Point defects in crystals that contain gallium: calculated substitution energy and distance to the site's neighbours

Using VASP, we computed the substitution energy and distance to the site's neighbours of 10 point defects in crystals that contain gallium at the PBEsol level. The results are listed in the table.

| crystal | crystal structure | defect | substitution energy (eV) | mean distance to neighbours (Å) |
|---|---|---|---|---|
| Sc2Al3GaN6 | Amm2 | O-doped, cell of 24 atoms | -1.6 | 2.181 |
| GaAlN2 | Pmn2_1 | O-doped, cell of 32 atoms | -0.4 | 1.998 |
| GaInCu2Se4 | I-4 | Cd-doped, cell of 32 atoms | 0.5 | 2.633 |
| Al2Ga4As3P3 | Pm | Se-doped, cell of 24 atoms | 0.5 | 2.543 |
| GaIn3N4 | P3m1 | Sn-doped, cell of 32 atoms | 1.0 | 2.140 |
| GaP | zinc blende | Te-doped, cell of 32 atoms | 1.5 | 2.651 |
| Ga5BP6 | P3m1 | Si-doped, cell of 36 atoms | 1.6 | 2.339 |
| Ga2InN3 | P3m1 | Mn-doped, cell of 36 atoms | 1.7 | 1.985 |
| GaAlAs2 | R3m | Sn-doped, cell of 28 atoms | 1.8 | 2.644 |
| Al2Ga3SbAs4 | R3m | C-doped, cell of 30 atoms | 2.3 | 2.031 |

Within this set, the substitution energy and the distance to the site's neighbours show no clear relation to each other. Values of the distance to the site's neighbours span the interval between 1.985 Å, found for Mn-doped Ga2InN3, and 2.651 Å, found for Te-doped GaP. Averaged over the 4 crystals that contain nitrogen, the distance to the site's neighbours is 2.076 Å, against 2.474 Å for the others. The defects were treated as neutral, and their energies are referenced to atoms exchanged with the pure elements.